For 8 crystals that contain aluminium, the table gives the Debye temperature, c-axis phonon-limited resistivity at 300 K and elastic constant C33. These are calculated values, obtained with PBEsol in the unnamed code.

| crystal | elastic Debye temperature (K) | c-axis phonon-limited resistivity at 300 K (μΩ cm) | C33 (GPa) |
|---|---|---|---|
| Nb3AlCu2 (P4/mmm) | 397.7 | 73.4 | 255 |
| AlNiCu (P3m1) | 427.9 | 6.2 | 306 |
| Al3CoAg (P3m1) | 490.7 | 11.3 | 250 |
| Zr3HfAl2C2 (P3m1) | 502.1 | 57.4 | 243 |
| TiAl5Rh (P4/mmm) | 529.0 | 21.7 | 221 |
| Ti2AlB (P6_3/mmc) | 602.1 | 93.7 | 226 |
| TiAl2Mo3C2 (P3m1) | 617.6 | 194.8 | 328 |
| Ti4AlInC2 (P-6m2) | 629.5 | 47.3 | 273 |

In this table, TiAl2Mo3C2 has the highest elastic constant C33, at 328 GPa, and TiAl5Rh the lowest, at 221 GPa. In this table there is no clear relation between the elastic constant C33 and the c-axis phonon-limited resistivity at 300 K.